Each row is one of 8 films with (101) faces. The minimum direct gap, ionisation energy, mean nearest-neighbour distance and electron affinity come from calculations with PBEsol. The program was VASP.

| crystal | crystal structure | film | minimum direct gap (eV) | ionisation energy (eV) | mean nearest-neighbour distance (Å) | electron affinity (eV) |
|---|---|---|---|---|---|---|
| TiO2(101) | – | 10 Å, O at the surface | 2.1 | 6.7 | 1.841 | 4.65 |
| InTe(101) | I4/mcm | 8.1 Å | 0.5 | 4.3 | 2.872 | 4.08 |
| TlS(101) | I4/mcm | 7.7 Å | 1.1 | 4.9 | 2.559 | 3.86 |
| BaZn2As2(101) | I4/mmm | 11.7 Å | 0.4 | 4.5 | 2.659 | 4.11 |
| SrFe2As2(101) | I4/mmm | 3.7 Å | 0.3 | 4.5 | 2.435 | 4.27 |
| Na4SeS(101) | P4/mmm | 3.8 Å | 2.2 | 4.0 | 2.815 | 1.77 |
| KAlTe2(101) | I4/mcm | 8.0 Å | 2.1 | 4.8 | 2.795 | 2.78 |
| PtS(101) | P4_2/mmc | 18.1 Å | 0.4 | 5.4 | 2.282 | 4.96 |

Here mean nearest-neighbour distance and ionisation energy mostly move in opposite directions. A larger mean nearest-neighbour distance usually comes with a lower ionisation energy. KAlTe2(101) is an exception. Its mean nearest-neighbour distance is larger than that of SrFe2As2(101) (2.795 Å against 2.435 Å). Yet its ionisation energy is higher: 4.8 eV against 4.5 eV. InTe(101) has the largest mean nearest-neighbour distance in the table, at 2.872 Å. TiO2(101) has the smallest mean nearest-neighbour distance, at 1.841 Å.